For 15 bismuth-doped crystals, we calculated the maximum atomic spin moment and distance to the site's neighbours with PBEsol, using the unnamed plane-wave code. The results are collected in the table below.

```
crystal	crystal structure	defect	max. spin moment of an atom (μB)	mean distance to neighbours (Å)
GdSb	rock salt	Bi-doped, cell of 32 atoms	7.0	3.118
Mn2CrTe3	C2/m	Bi-doped, cell of 24 atoms	3.9	3.098
CsGdCdTe3	Cmcm	Bi-doped, cell of 36 atoms	6.9	3.091
KLuS2	C2/m	Bi-doped, −1.5% biaxial strain in the (10-10) plane, cell of 36 atoms	0.3	3.002
MgSe	rock salt	Bi-doped, cell of 54 atoms	0.3	2.873
MgZn4Se4S	R3m	Bi-doped, cell of 30 atoms	0.2	2.826
ZnCr2Se2O2	Cm	Bi-doped, cell of 28 atoms	2.5	2.755
SiS2	I-42d	Bi-doped, cell of 48 atoms	0.1	2.588
PbTiO3	P2_1/m	Bi-doped, cell of 30 atoms	0.1	2.385
MgO2	Pa-3	Bi-doped, cell of 48 atoms	0.4	2.345
HfO2	P4_2/nmc	Bi-doped, cell of 48 atoms	0.1	2.186
TiZnO3	R3c	Bi-doped, cell of 40 atoms	0.1	2.143
Si3SnO8	Immm	Bi-doped, cell of 48 atoms	0.1	2.111
Si3GeO8	Immm	Bi-doped, cell of 48 atoms	0.1	2.098
BaSc2Se4O12	P-1	Bi-doped, cell of 38 atoms	0.2	2.051
```

At the top of the range in distance to the site's neighbours sits Bi-doped GdSb with 3.118 Å, and at the bottom Bi-doped BaSc2Se4O12 with 2.051 Å. As a rule, the maximum atomic spin moment tends to be larger where the distance to the site's neighbours is larger. An example that does not fit is Bi-doped SiS2, whose distance to the site's neighbours (2.588 Å) is larger than that of Bi-doped BaSc2Se4O12 (2.051 Å), although its maximum atomic spin moment (0.1 μB) is smaller than that of Bi-doped BaSc2Se4O12 (0.2 μB). Splitting the table helps here: 8 crystals contain oxygen, with a mean distance to the site's neighbours of 2.259 Å, while the other crystals average 2.942 Å.